### A table of static permittivities for crystals of three elements

For this table we took 10 crystals of three elements and ran LDA calculations in VASP to get their static permittivities. We did not compute the mean atomic mass. We just read it off the chemical formula.

| crystal | static relative permittivity | mean atomic mass (u) |
|---|---|---|
| Ca5ZnO6 (P-3m1) | 18.22 | 30.15 |
| YScO3 (R3c) | 17.38 | 36.37 |
| SrTiO3 (I4/mcm) | 312.00 | 36.70 |
| Li2ICl (R-3m) | 15.36 | 44.06 |
| NaLaO2 (R-3m) | 18.74 | 48.47 |
| Zr2SN2 (P6_3/mmc) | 21.75 | 48.50 |
| NaTaO2 (P6_3/mmc) | 10.07 | 58.98 |
| LaClO (P4/nmm) | 14.23 | 63.45 |
| BaClF (half-Heusler) | 12.13 | 63.93 |
| BaHI (P4/nmm) | 9.40 | 88.41 |

Of all the crystals, SrTiO3 had the highest static permittivity, 312.00, and BaHI had the lowest static permittivity, 9.40. When we lined up mean atomic mass against static permittivity, the crystals with a higher mean atomic mass mostly had a lower static permittivity, though not in every case. Take Zr2SN2 and YScO3. Zr2SN2 had a higher mean atomic mass (48.50 u vs. 36.37 u) but a higher static permittivity (21.75 vs. 17.38), which went against the trend. Another case like that was SrTiO3 versus Ca5ZnO6. The mean atomic mass of SrTiO3 came out at 36.70 u and that of Ca5ZnO6 at 30.15 u, so SrTiO3 was ahead there, but the static permittivity of SrTiO3 was higher at 312.00, compared with 18.22 for Ca5ZnO6. The mean atomic mass alone did not settle the static permittivity. YScO3 at 36.37 u and SrTiO3 at 36.70 u were close in mean atomic mass, yet their static permittivities were 17.38 and 312.00.